Crystals of space group C2/m that contain oxygen and their mean nearest-neighbour distance, formation energy and density

We have now calculated the mean nearest-neighbour distance, formation energy and density for 8 crystals of space group C2/m that contain oxygen, using PBEsol in CP2K 2026.2, and the results are collected in the table. The mean atomic mass in the table follows from the formula alone, so no calculation was needed for it.

```json
[
  {"crystal": "Lu4HfSe4O4", "mean nearest-neighbour distance (Å)": 2.3311, "mean atomic mass (u)": 97, "formation energy (eV/atom)": -2.7163, "density (g/cm³)": 8.8},
  {"crystal": "Lu4ZrSe4O4", "mean nearest-neighbour distance (Å)": 2.3424, "mean atomic mass (u)": 90, "formation energy (eV/atom)": -2.6861, "density (g/cm³)": 8.1},
  {"crystal": "Lu4TiSe4O4", "mean nearest-neighbour distance (Å)": 2.2950, "mean atomic mass (u)": 87, "formation energy (eV/atom)": -2.6439, "density (g/cm³)": 8.1},
  {"crystal": "In3Ag5O4", "mean nearest-neighbour distance (Å)": 2.2926, "mean atomic mass (u)": 79, "formation energy (eV/atom)": -0.2772, "density (g/cm³)": 7.0},
  {"crystal": "Ta6O13", "mean nearest-neighbour distance (Å)": 1.9136, "mean atomic mass (u)": 68, "formation energy (eV/atom)": -2.8135, "density (g/cm³)": 8.6},
  {"crystal": "Ba2Cu2O3", "mean nearest-neighbour distance (Å)": 2.0057, "mean atomic mass (u)": 64, "formation energy (eV/atom)": -1.6562, "density (g/cm³)": 5.0},
  {"crystal": "TiRuSb2O6", "mean nearest-neighbour distance (Å)": 2.0164, "mean atomic mass (u)": 49, "formation energy (eV/atom)": -1.3255, "density (g/cm³)": 6.6},
  {"crystal": "ScInO3", "mean nearest-neighbour distance (Å)": 2.0558, "mean atomic mass (u)": 42, "formation energy (eV/atom)": -2.5357, "density (g/cm³)": 5.4}
]
```

The density ranges from 5.0 g/cm³ for Ba2Cu2O3 up to 8.8 g/cm³ for Lu4HfSe4O4. Where the density is higher, the mean atomic mass is usually higher too.

A case that breaks the pattern is Ta6O13 next to Lu4ZrSe4O4. Its density is higher, 8.6 g/cm³ compared with 8.1 g/cm³, and still its mean atomic mass is lower, 68 u compared with 90 u. Although the atoms of Lu4ZrSe4O4 are heavier than those of Ta6O13, Lu4ZrSe4O4 is less dense. Each atom in Lu4ZrSe4O4 occupies 18.451 Å³, compared with 13.172 Å³ in Ta6O13, and that larger volume accounts for the difference. The 3 crystals that contain selenium have a mean density of 8.3 g/cm³, compared with 6.5 g/cm³ for the rest.